# Computed elastic constant C12, density and mean nearest-neighbour distance for crystals of space group P3m1 that contain tellurium

We calculated the elastic constant C12, density and mean nearest-neighbour distance of 9 crystals of space group P3m1 that contain tellurium with MACE-MPA-0, using MACE 0.3.16, and collect the results here.

| crystal | C12 (GPa) | density (g/cm³) | mean nearest-neighbour distance (Å) |
|---|---|---|---|
| YCuTeO | 68 | 5.734 | 2.2808 |
| YAuTeO | 59 | 7.583 | 2.4288 |
| ZnBeTe2 | 42 | 5.197 | 2.5246 |
| LiInTeSe | 36 | 5.521 | 2.8396 |
| Hg6TeSe2S3 | 31 | 7.300 | 2.6537 |
| Zn5PbTe5Se | 31 | 5.539 | 2.6779 |
| ZnCdHgTe3 | 27 | 6.102 | 2.7845 |
| Ge2SnTeSe2 | 22 | 5.655 | 2.7928 |
| LiYTeSe | 18 | 4.753 | 2.8901 |

The elastic constant C12 spans from 18 GPa for LiYTeSe to 68 GPa for YCuTeO. In general, crystals with a higher elastic constant C12 have a smaller mean nearest-neighbour distance, although the relation is only approximate. Compare LiInTeSe and ZnCdHgTe3. The elastic constant C12 is higher for LiInTeSe (36 GPa against 27 GPa), but the mean nearest-neighbour distance of LiInTeSe is larger (2.8396 Å against 2.7845 Å), contrary to the trend. Taking only the 5 crystals that contain selenium, the mean elastic constant C12 is 28 GPa. The remaining crystals average 49 GPa.